Calculated values of the band gap and ionisation energy are presented for 12 films with (11-20) faces. The calculations were carried out with GPAW at the HSE06@PBE level. Structural relaxation was carried out beforehand at the PBE level.

| crystal | crystal structure | film | band gap (eV) | ionisation energy (eV) |
|---|---|---|---|---|
| K2Pb2SbP(11-20) | P3m1 | 8.9 Å | 0.7 | 3.829 |
| SiSnC2(11-20) | R3m | 6.7 Å | 1.1 | 5.433 |
| GaAlAs2(11-20) | P3m1 | 6.1 Å | 1.6 | 5.771 |
| Ga2SbP(11-20) | – | 8 Å, Sb at the surface | 1.8 | 5.283 |
| Cd2SeS(11-20) | R3m | 8.6 Å | 2.3 | 6.466 |
| ZnCdSe2(11-20) | P3m1 | 8.4 Å | 2.5 | 6.465 |
| NaS(11-20) | P6_3/mmc | 4.5 Å | 2.8 | 4.558 |
| ZnS(11-20) | wurtzite | 5.8 Å | 3.8 | 7.075 |
| ZnBeTeS(11-20) | R3m | 3.9 Å | 4.1 | 6.557 |
| Cs2IF(11-20) | R-3m | 9.6 Å | 4.3 | 5.850 |
| MgO(11-20) | P6_3/mmc | 5.3 Å | 4.5 | 6.636 |
| YAlO3(11-20) | R-3c | 10.6 Å | 5.6 | 7.740 |

Across the table, the band gap spans from 0.7 eV in K2Pb2SbP(11-20) up to 5.6 eV in YAlO3(11-20). In broad terms, the ionisation energy tends to be higher where the band gap is larger. Comparing NaS(11-20) with GaAlAs2(11-20) illustrates a departure from the trend. With a band gap of 2.8 eV against 1.6 eV, NaS(11-20) might be expected to follow the pattern, yet its ionisation energy of 4.558 eV is lower than the 5.771 eV found for GaAlAs2(11-20). Likewise, Cs2IF(11-20) exceeds Cd2SeS(11-20) in band gap, with a larger value of 4.3 eV against 2.3 eV, whilst its ionisation energy of 5.850 eV is lower than the 6.466 eV obtained for Cd2SeS(11-20).